Table of volume per atom and density for crystals that contain aluminium

Calculations with WC in Quantum ESPRESSO gave volume per atom and density for 10 crystals that contain aluminium. The table collects the results. The mean atomic mass is not a calculated result. It follows from the formula.

| crystal | structure | volume per atom (Å³) | density (g/cm³) | mean atomic mass (u) |
|---|---|---|---|---|
| Ti3AlGe | Pm-3m | 19.830 | 4.1 | 48.64 |
| AlInPt6 | P4/mmm | 15.329 | 17.8 | 164.04 |
| AlInO2 | I4mm | 15.001 | 4.8 | 43.45 |
| Sc3AlO | Pm-3m | 16.342 | 3.6 | 35.57 |
| AlSb | wurtzite | 29.131 | 4.2 | 74.37 |
| AlSb | rock salt | 23.147 | 5.3 | 74.37 |
| Ti2AlB | P6_3/mmc | 14.796 | 3.7 | 33.38 |
| AlO | I4/mmm | 12.880 | 2.8 | 21.49 |
| AlSb | Immm | 22.572 | 5.5 | 74.37 |
| AlGaPN | P3m1 | 15.072 | 3.9 | 35.42 |

The mean atomic mass and the volume per atom tend to rise together in this table. One exception is AlInPt6. Its mean atomic mass of 164.04 u exceeds the 48.64 u of Ti3AlGe. Its volume per atom, 15.329 Å³, is nevertheless smaller than the 19.830 Å³ of Ti3AlGe.